14 boron interstitials with their density of states near the Fermi level and maximum shift of a host atom, calculated with PBEsol in VASP.

```
crystal   crystal structure                                                                     defect  DOS within 0.4 eV of the Fermi level (states/eV per atom)  max. shift of a host atom (Å)
FeN                   I-4m2  B interstitial, +2.4% biaxial strain in the (001) plane, cell of 33 atoms                                                       0.48                           1.65
TlNi2S2              I4/mmm                                           B interstitial, cell of 26 atoms                                                       0.75                           0.90
WMoN2              P6_3/mmc                                           B interstitial, cell of 33 atoms                                                       0.36                           0.59
ZrCu5                 F-43m                                           B interstitial, cell of 25 atoms                                                       0.40                           0.50
NbAl2Ru3               Cmmm                                           B interstitial, cell of 25 atoms                                                       0.19                           0.44
La4Sb3                I-43d                                           B interstitial, cell of 29 atoms                                                       0.80                           0.28
BeAu                  P2_13                                           B interstitial, cell of 33 atoms                                                       0.15                           0.26
PtRh5B6                 R32                                           B interstitial, cell of 25 atoms                                                       0.30                           0.19
TaAs                WC type                                           B interstitial, cell of 37 atoms                                                       0.24                           0.17
OsB2                   Pmmn                                           B interstitial, cell of 25 atoms                                                       0.23                           0.17
Re2N               P6_3/mmc                                           B interstitial, cell of 25 atoms                                                       0.39                           0.15
Cu                      hcp                                           B interstitial, cell of 37 atoms                                                       0.32                           0.14
Rh                      fcc                                           B interstitial, cell of 28 atoms                                                       1.32                           0.12
Ru                      hcp                                           B interstitial, cell of 37 atoms                                                       0.76                           0.12
```

Density of states near the Fermi level shows no clear dependence on maximum shift of a host atom among these crystals.